### Table of density of states near the Fermi level and density for crystals that contain tantalum

Listed below are 12 crystals that contain tantalum with their density of states near the Fermi level and density, all calculated in the unnamed code with r2SCAN.

```
crystal	DOS within 0.2 eV of the Fermi level (states/eV per atom)	density (g/cm³)
TaIr (P4/mmm)	0.705	19.6
Ta6Nb (C2/m)	1.285	15.5
Ta3Mo (Fm-3m)	1.039	15.3
TaRu3 (P6_3/mmc)	1.179	13.8
TaMo (CsCl type)	0.637	13.8
TaAs (rock salt)	0.757	11.8
TaGe2 (P6_222)	0.342	11.3
TaP (rock salt)	0.656	11.0
SrTaO3 (I4/mcm)	0.236	8.0
TaSiC2 (P-4m2)	0.506	7.8
TaSi3C4 (P3m1)	0.289	5.8
TaSi4C5 (P3m1)	0.259	5.3
```

In most cases, a crystal with a higher density of states near the Fermi level also has a higher density. Compared with TaIr, TaRu3 has the higher density of states near the Fermi level (1.179 states/eV per atom against 0.705 states/eV per atom) and still the lower density (13.8 g/cm³ against 19.6 g/cm³).

TaSi3C4 and SrTaO3 form a further exception: TaSi3C4 has the higher density of states near the Fermi level (0.289 states/eV per atom against 0.236 states/eV per atom), yet its density is lower than that of SrTaO3 (5.8 g/cm³ against 8.0 g/cm³). The highest density is found for TaIr and the lowest for TaSi4C5, with 19.6 g/cm³ and 5.3 g/cm³.